# Point defects in crystals that contain oxygen compared by maximum gap near the Fermi level and maximum atomic spin moment

The table below lists the maximum gap near the Fermi level and maximum atomic spin moment of 13 point defects in crystals that contain oxygen, all calculated with LDA in CP2K 2026.2. We did not relax the structures again, since they had already been relaxed with PBEsol.

<table>
<tr><th>crystal</th><th>crystal structure</th><th>defect</th><th>max. gap near the Fermi level (eV)</th><th>max. spin moment of an atom (μB)</th></tr>
<tr><td>TiP2O7</td><td>Pa-3</td><td>Ge-doped, cell of 40 atoms</td><td>2.703</td><td>0.08</td></tr>
<tr><td>ZrSiO4</td><td>F-43m</td><td>Ga-doped, cell of 24 atoms</td><td>4.733</td><td>0.12</td></tr>
<tr><td>KNaTiO3</td><td>C2/c</td><td>Na vacancy, cell of 35 atoms</td><td>3.588</td><td>0.15</td></tr>
<tr><td>ScIn3O6</td><td>R3</td><td>16.7% Cd</td><td>1.781</td><td>0.18</td></tr>
<tr><td>PbTiO3</td><td>P4mm</td><td>12.5% Bi</td><td>1.311</td><td>0.22</td></tr>
<tr><td>ScBO3</td><td>R-3c</td><td>12.5% Sn</td><td>2.461</td><td>0.58</td></tr>
<tr><td>La3YO6</td><td>P3m1</td><td>As-doped, cell of 30 atoms</td><td>2.248</td><td>0.60</td></tr>
<tr><td>MgV2O6</td><td>C2/m</td><td>P-doped, cell of 54 atoms</td><td>1.086</td><td>0.74</td></tr>
<tr><td>YSc3O6</td><td>R3</td><td>Ti-doped, cell of 40 atoms</td><td>3.584</td><td>0.81</td></tr>
<tr><td>NiSb2O4</td><td>P4_2/mbc</td><td>Ni vacancy, cell of 27 atoms</td><td>0.269</td><td>1.44</td></tr>
<tr><td>La3FeO6</td><td>Cmc2_1</td><td>8.33% N</td><td>0.507</td><td>3.89</td></tr>
<tr><td>ScFeBi2O6</td><td>R3</td><td>Mn-doped, cell of 40 atoms</td><td>0.570</td><td>4.08</td></tr>
<tr><td>MnO</td><td>R-3m</td><td>Fe-doped, −3.6% biaxial strain in the (0001) plane, cell of 28 atoms</td><td>0.504</td><td>4.53</td></tr>
</table>

In most cases, the crystal with the larger maximum atomic spin moment has the smaller maximum gap near the Fermi level. The tendency does not hold for Ti-doped YSc3O6 and ScIn3O6 with 16.7% Cd. The maximum atomic spin moment of Ti-doped YSc3O6 is larger, 0.81 μB against 0.18 μB, but its maximum gap near the Fermi level, 3.584 eV, is larger than that of ScIn3O6 with 16.7% Cd, 1.781 eV. One more exception: the maximum atomic spin moment is larger for the Na vacancy in KNaTiO3 (0.15 μB) than for Ge-doped TiP2O7 (0.08 μB), but the maximum gap near the Fermi level of the Na vacancy in KNaTiO3, 3.588 eV, is larger than the 2.703 eV found for Ge-doped TiP2O7. No crystal in the table exceeds Fe-doped MnO in maximum atomic spin moment (4.53 μB), and none falls below Ge-doped TiP2O7 (0.08 μB).